Crystals of three elements: calculated minimum direct gaps

The table lists the minimum direct gaps of 6 crystals of three elements, calculated with rev-vdW-DF2 in VASP 6.6.1. Before these calculations, all structures had been relaxed with r2SCAN+rVV10. Unlike the other columns, the mean atomic mass comes directly from the formula, not from the calculations.

```
crystal          minimum direct gap (eV)  mean atomic mass (u)
ZnSnSe2 (P-6m2)                     0.50                 85.51
ZnPbO2 (P4mm)                       1.74                 76.14
GeSnS3 (P2_1/c)                     1.61                 57.50
ZnSnO2 (P4mm)                       1.88                 54.02
ZnGeO2 (P4mm)                       1.95                 42.50
AlB3N4 (Imm2)                       2.77                 14.43
```

Of all entries, AlB3N4 has the largest minimum direct gap, 2.77 eV, and ZnSnSe2 the smallest, 0.50 eV. As a tendency, mean atomic mass and minimum direct gap move in opposite directions across these crystals. Compare ZnPbO2 and GeSnS3: the mean atomic mass is 76.14 u for ZnPbO2 and 57.50 u for GeSnS3, yet the minimum direct gap of ZnPbO2, 1.74 eV, is larger than that of GeSnS3, 1.61 eV. The series ZnGeO2 1.95 eV, ZnSnO2 1.88 eV, ZnPbO2 1.74 eV changes only one element, down its group, and the minimum direct gap decreases each time. The mean minimum direct gap is 1.33 eV among the 3 crystals that contain tin and 2.15 eV among the others.